Table of minimum direct gap and surface energy for films that contain selenium

Listed here are 10 films that contain selenium with their minimum direct gap and surface energy, calculated at the r2SCAN level using VASP.

| crystal | crystal structure | film | minimum direct gap (eV) | surface energy (J/m²) |
|---|---|---|---|---|
| AgSbSe(010) | Pnma | 6.4 Å | 1.00 | 0.260 |
| Pb3Se2S(11-20) | P-3m1 | 8.5 Å | 1.56 | 0.299 |
| RuSe2(001) | Pa-3 | 12.0 Å | 0.79 | 1.047 |
| ZnCdSeS(010) | Pmc2_1 | 7.0 Å | 2.22 | 0.408 |
| GeSe2O6(010) | P2_1/c | 7.0 Å | 3.80 | 0.805 |
| GaInAg2Se4(100) | I-4 | 6.0 Å | 1.08 | 0.587 |
| ZnSe(10-10) | P6_3mc | 3.4 Å | 2.65 | 0.330 |
| GeSnSe2(110) | Cmc2_1 | 4.2 Å | 1.46 | 0.126 |
| SnPb2Se3(11-20) | P-3m1 | 8.6 Å | 1.23 | 0.252 |
| SrMgSe2(110) | P4/mmm | 11.8 Å | 1.74 | 0.229 |

Among these crystals, the minimum direct gap reaches its maximum of 3.80 eV for GeSe2O6(010) and its minimum of 0.79 eV for RuSe2(001). In this table, the surface energy and the minimum direct gap show no clear relation to each other.